This screening covered 9 crystals of space group P3m1. Their band gaps were computed with PBE+SOC in GPAW 26.7.0 and are collected in the table. The structures were not relaxed with the method used for these calculations. They come from an earlier relaxation with PBEsol. The mean atomic mass is not a calculated result. It follows directly from the chemical formula.

| crystal | band gap (eV) | mean atomic mass (u) |
|---|---|---|
| GaAlN2 | 2.953 | 31.18 |
| Al2InN3 | 1.174 | 35.13 |
| Al3SbAs2 | 0.493 | 58.76 |
| Zn3Te2Se | 0.371 | 88.39 |
| GaInAsP | 0.299 | 72.61 |
| CaGaAgSb2 | 0.000 | 92.24 |
| AlGaPN | 0.000 | 35.42 |
| In2SbP | 0.000 | 95.59 |
| Ta4PtSnC4 | 0.000 | 108.56 |

On the whole, the higher the mean atomic mass, the smaller the band gap. The rule does not hold for every pair. Although Zn3Te2Se has the higher mean atomic mass (88.39 u, compared with 35.42 u for AlGaPN), its band gap of 0.371 eV is larger than the 0.000 eV of AlGaPN. Mean band gap: 1.376 eV for the 3 crystals that contain nitrogen, 0.194 eV for all others.